Calculated mean nearest-neighbour distance and lattice parameter b across crystals of space group Pm that contain sulfur

This table gathers 14 crystals of space group Pm that contain sulfur and gives the mean nearest-neighbour distance and lattice parameter b of each, as GFN1-xTB predicts them in tblite.

| crystal | mean nearest-neighbour distance (Å) | b (Å) |
|---|---|---|
| Nb2Mo2Se3S3 | 2.5195 | 3.36 |
| W2Mo2Se7S | 2.5188 | 3.31 |
| Nb2Mo2SeS5 | 2.5050 | 3.31 |
| W4Se7S | 2.4936 | 3.27 |
| W3MoSe6S2 | 2.4912 | 3.27 |
| ReW3Se6S2 | 2.4910 | 3.23 |
| TaMo3Se3S5 | 2.4755 | 3.28 |
| W2Mo2Se5S3 | 2.4682 | 3.28 |
| NbMo3Se2S6 | 2.4583 | 3.26 |
| WMoSe2S2 | 2.4583 | 3.27 |
| W3MoSe4S4 | 2.4554 | 3.25 |
| W2Mo2Se3S5 | 2.4475 | 3.26 |
| W2SeS3 | 2.4329 | 3.22 |
| WMoS4 | 2.4225 | 3.23 |

No crystal here has a mean nearest-neighbour distance above that of Nb2Mo2Se3S3, 2.5195 Å, and none falls below that of WMoS4, 2.4225 Å. Crystals with a larger lattice parameter b mostly have a larger mean nearest-neighbour distance as well. Compare WMoSe2S2 with ReW3Se6S2. The lattice parameter b is larger for WMoSe2S2, 3.27 Å against 3.23 Å, and still the mean nearest-neighbour distance of WMoSe2S2 is smaller: 2.4583 Å against 2.4910 Å. Some of these crystals exist only on paper, and calculations of this kind do not reveal which of them can be made.